GPAW 26.7.0 calculations at the rSCAN level gave the effective electron mass, effective hole mass and band gap of the 9 crystals that contain sulfur listed here. All calculations use structures relaxed earlier with PBEsol. Mean atomic masses are taken from the formula and were not calculated.

```
crystal  structure  electron mass (mₑ)  mean atomic mass (u)  hole mass (mₑ)  band gap (eV)
KPH2SO3         Cm                 0.5                 19.02             6.8           5.27
Al2S3         R-3c                 0.5                 30.03             0.7           2.87
CaS      rock salt                 0.4                 36.07             0.5           2.73
Ga2S3         R-3c                 0.1                 47.13             0.6           1.11
Ca2SeS      P4/mmm                 0.4                 47.80             0.5           2.56
Cu4SO        P-43m                 0.2                 50.37             0.4           1.41
Zn3SeS2       P3m1                 0.2                 56.54             0.4           2.15
Ag4SO        P-43m                 0.4                 79.92             0.5           1.14
Au4SO        P-43m                 0.5                139.32             0.3           1.45
```

Where the effective hole mass is larger, the mean atomic mass is mostly lower. One exception: Ag4SO has a larger effective hole mass than Cu4SO (0.5 mₑ against 0.4 mₑ), while its mean atomic mass is higher (79.92 u against 50.37 u). KPH2SO3 has the largest effective hole mass in the table (6.8 mₑ), and Au4SO has the smallest (0.3 mₑ).